# Calculated maximum gap near the Fermi level, distance to the site's neighbours and change in volume per atom for point defects in crystals that contain oxygen

For 13 point defects in crystals that contain oxygen, the maximum gap near the Fermi level, distance to the site's neighbours and change in volume per atom were calculated with PBEsol using SIESTA. The values are given below.

```
crystal     crystal structure                      defect  max. gap near the Fermi level (eV)  mean distance to neighbours (Å)  change in volume (%)
WSnO5                  Pmc2_1  Al-doped, cell of 28 atoms                                0.70                           1.9344                  -1.2
K2Ge2Pb2O7                P-3  Ba-doped, cell of 39 atoms                                2.70                           2.6903                  -1.8
Ba2H3NO6                P-62m  Sr-doped, cell of 24 atoms                                2.33                           2.7777                  -3.7
BaWO4                  I4_1/a  Ca-doped, cell of 24 atoms                                4.34                           2.5722                  -5.6
BiSbO4                   Cmmm   N-doped, cell of 24 atoms                                0.32                           2.0247                  -0.5
WO3                    P4/nmm  Rh-doped, cell of 32 atoms                                0.62                           1.8899                  -0.7
KNbO3                     R3m                     14.3% W                                1.41                           1.9396                  -1.6
LaTaO4                 Cmc2_1  Sn-doped, cell of 24 atoms                                3.06                           2.0769                   0.3
ScTaO4                  I-4m2                        5% F                                2.95                           2.2274                   0.7
Ta2O5                    Pmmn                    6.25% Sb                                2.04                           2.0081                   0.3
W3MoO12                  Pmm2   V-doped, cell of 32 atoms                                0.28                           1.8185                  -0.7
Na3BrO                  Pm-3m                       25% S                                2.22                           3.1360                  -1.5
MgO                 rock salt                     3.7% Bi                                3.39                           2.3328                   5.0
```

Distance to the site's neighbours and maximum gap near the Fermi level follow each other loosely: the crystals with a larger distance to the site's neighbours are mostly those with a larger maximum gap near the Fermi level. Exceptions exist, such as Na3BrO with 25% S compared with Sn-doped LaTaO4. The distance to the site's neighbours of Na3BrO with 25% S (3.1360 Å) is larger than that of Sn-doped LaTaO4 (2.0769 Å), but its maximum gap near the Fermi level (2.22 eV) is smaller than 3.06 eV. A further exception is found for Sr-doped Ba2H3NO6 and MgO with 3.7% Bi: Sr-doped Ba2H3NO6 has the larger distance to the site's neighbours of the two (2.7777 Å against 2.3328 Å), yet its maximum gap near the Fermi level is smaller (2.33 eV against 3.39 eV). The maximum gap near the Fermi level of N-doped BiSbO4 (0.32 eV) and that of Ta2O5 with 6.25% Sb (2.04 eV) differ clearly, even though their distance to the site's neighbours is almost the same (2.0247 Å and 2.0081 Å).